### Data for crystals of space group Pm-3m that contain arsenic: density and lattice parameter a

In the table below, 6 crystals of space group Pm-3m that contain arsenic are listed together with their density and lattice parameter a, which were calculated with r2SCAN using the unnamed code. The mean atomic mass in the table is not a result of the calculations but follows from the formula.

```
crystal   density (g/cm³)  mean atomic mass (u)  a (Å)
Ca3GeAs              2.72                  53.6  5.470
Sr3BiAs              4.53                 109.4  5.852
GaAl3As4             5.07                  56.3  5.282
Ga3AlAs4             5.94                  67.0  5.311
Zr4As3N              6.77                  75.5  5.291
Zr4AsN3              6.98                  60.2  4.858
```

The lattice parameter a ranges from 4.858 Å for Zr4AsN3 to 5.852 Å for Sr3BiAs. A larger lattice parameter a tends to go with a lower density in this table. Sr3BiAs and Ca3GeAs run against this tendency. Although Sr3BiAs has the larger lattice parameter a (5.852 Å, compared with 5.470 Å for Ca3GeAs), its density of 4.53 g/cm³ is higher than the 2.72 g/cm³ of Ca3GeAs.